Calculated work function, surface energy and density of states near the Fermi level of films with (110) faces that contain tantalum

Below are 12 films with (110) faces that contain tantalum with their work function, surface energy and density of states near the Fermi level. All values are calculated, with PBE in GPAW 26.7.0.

| crystal | crystal structure | film | work function (eV) | surface energy (J/m²) | DOS within 0.2 eV of the Fermi level (states/eV per atom) |
|---|---|---|---|---|---|
| TiTa3(110) | Fm-3m | 9.3 Å | 4.67 | 2.2 | 1.63 |
| TiTaNbC3(110) | I4mm | 6.7 Å | 3.55 | 1.5 | 0.25 |
| Ta3NbC4(110) | P4/mmm | 4.5 Å | 3.31 | 1.7 | 0.31 |
| TaW(110) | CsCl type | 11.5 Å | 4.75 | 2.8 | 0.83 |
| TaNb3(110) | Fm-3m | 7.0 Å | 4.64 | 2.2 | 1.40 |
| TaC(110) | rock salt | 7.9 Å | 4.01 | 3.3 | 0.44 |
| HfTaNbC3(110) | I4mm | 6.8 Å | 3.36 | 1.5 | 0.23 |
| Ta3Co2Mo(110) | Fmm2 | 4.3 Å | 4.14 | 2.7 | 1.16 |
| TaCo2Ag(110) | Heusler | 8.5 Å | 4.67 | 1.9 | 0.87 |
| Ta(110) | bcc | 13.9 Å | 4.72 | 2.3 | 1.30 |
| TaAlNiRu(110) | P4mm | 8.6 Å | 4.42 | 1.9 | 0.76 |
| TaNbGa6(110) | Cmme | 4.6 Å | 4.22 | 1.1 | 0.63 |

I find that a higher density of states near the Fermi level usually goes with a larger work function here. One deviation concerns TaNb3(110) and TaW(110): with 1.40 states/eV per atom against 0.83 states/eV per atom, TaNb3(110) has the higher density of states near the Fermi level, yet its work function, 4.64 eV, is smaller than the 4.75 eV of TaW(110). The work function ranges from 3.31 eV for Ta3NbC4(110) to 4.75 eV for TaW(110).